## Mean nearest-neighbour distance and Grüneisen parameter of crystals that contain yttrium: calculated values

The following table presents the mean nearest-neighbour distance and Grüneisen parameter of 20 crystals that contain yttrium, as calculated with PET-OMAD-S using UPET. Of the quantities listed, the mean atomic mass alone is taken from the formula and not from the calculations.

```json
[
  {"crystal": "YScNi2Bi2", "structure": "P-4m2", "mean atomic mass (u)": 112, "mean nearest-neighbour distance (Å)": 2.709, "Grüneisen parameter at 300 K": 1.7},
  {"crystal": "LuYCo6B4", "structure": "P6/mmm", "mean atomic mass (u)": 55, "mean nearest-neighbour distance (Å)": 2.182, "Grüneisen parameter at 300 K": 1.9},
  {"crystal": "Y3Zn2Tl", "structure": "P-3m1", "mean atomic mass (u)": 100, "mean nearest-neighbour distance (Å)": 3.039, "Grüneisen parameter at 300 K": 1.4},
  {"crystal": "Y4Se3S", "structure": "Pm-3m", "mean atomic mass (u)": 78, "mean nearest-neighbour distance (Å)": 2.814, "Grüneisen parameter at 300 K": 2.6},
  {"crystal": "Y4SbP3", "structure": "Pm-3m", "mean atomic mass (u)": 71, "mean nearest-neighbour distance (Å)": 2.876, "Grüneisen parameter at 300 K": 1.3},
  {"crystal": "Y3TlC", "structure": "Pm-3m", "mean atomic mass (u)": 97, "mean nearest-neighbour distance (Å)": 2.631, "Grüneisen parameter at 300 K": 1.1},
  {"crystal": "Y2TlAg", "structure": "Heusler", "mean atomic mass (u)": 123, "mean nearest-neighbour distance (Å)": 3.172, "Grüneisen parameter at 300 K": 1.9},
  {"crystal": "Y2AsP", "structure": "P4/mmm", "mean atomic mass (u)": 71, "mean nearest-neighbour distance (Å)": 2.841, "Grüneisen parameter at 300 K": 1.3},
  {"crystal": "YCu2Sn", "structure": "Heusler", "mean atomic mass (u)": 84, "mean nearest-neighbour distance (Å)": 2.831, "Grüneisen parameter at 300 K": 2.1},
  {"crystal": "Y2AsPO8", "structure": "I-4m2", "mean atomic mass (u)": 34, "mean nearest-neighbour distance (Å)": 1.747, "Grüneisen parameter at 300 K": 0.8},
  {"crystal": "YHg", "structure": "CsCl type", "mean atomic mass (u)": 145, "mean nearest-neighbour distance (Å)": 3.173, "Grüneisen parameter at 300 K": 2.0},
  {"crystal": "Y3ScNi4Bi4", "structure": "P-43m", "mean atomic mass (u)": 115, "mean nearest-neighbour distance (Å)": 2.721, "Grüneisen parameter at 300 K": 1.6},
  {"crystal": "YCuO2", "structure": "R-3m", "mean atomic mass (u)": 46, "mean nearest-neighbour distance (Å)": 1.919, "Grüneisen parameter at 300 K": 0.4},
  {"crystal": "LuYV2O8", "structure": "I-4m2", "mean atomic mass (u)": 41, "mean nearest-neighbour distance (Å)": 1.801, "Grüneisen parameter at 300 K": 0.7},
  {"crystal": "Y4PS3", "structure": "Pm-3m", "mean atomic mass (u)": 60, "mean nearest-neighbour distance (Å)": 2.747, "Grüneisen parameter at 300 K": 1.7},
  {"crystal": "LaYS2", "structure": "P4/mmm", "mean atomic mass (u)": 73, "mean nearest-neighbour distance (Å)": 2.822, "Grüneisen parameter at 300 K": 1.3},
  {"crystal": "YVO4", "structure": "I4_1/amd", "mean atomic mass (u)": 34, "mean nearest-neighbour distance (Å)": 1.804, "Grüneisen parameter at 300 K": 0.7},
  {"crystal": "YZr3B8", "structure": "P6/mmm", "mean atomic mass (u)": 37, "mean nearest-neighbour distance (Å)": 2.058, "Grüneisen parameter at 300 K": 1.3},
  {"crystal": "YScSi2O7", "structure": "C2", "mean atomic mass (u)": 27, "mean nearest-neighbour distance (Å)": 1.730, "Grüneisen parameter at 300 K": 0.1},
  {"crystal": "LuY3Ni4Sb4", "structure": "P-43m", "mean atomic mass (u)": 97, "mean nearest-neighbour distance (Å)": 2.699, "Grüneisen parameter at 300 K": 1.7}
]
```

The table shows a tendency for the Grüneisen parameter to increase along with the mean atomic mass, such that crystals with a higher mean atomic mass mostly have a larger Grüneisen parameter. Y3TlC and LuYCo6B4 do not follow the tendency. The mean atomic mass is 97 u for Y3TlC and 55 u for LuYCo6B4, so higher for Y3TlC, while the Grüneisen parameter of Y3TlC (1.1) is smaller than that of LuYCo6B4 (1.9). The largest Grüneisen parameter in the table belongs to Y4Se3S, with 2.6. The smallest Grüneisen parameter is that of YScSi2O7, with 0.1. On average, the Grüneisen parameter is 0.5 for the 5 crystals that contain oxygen and 1.7 for the others. It should be recognized that such calculations cannot determine whether every crystal listed can actually be prepared. Several are known only from theory.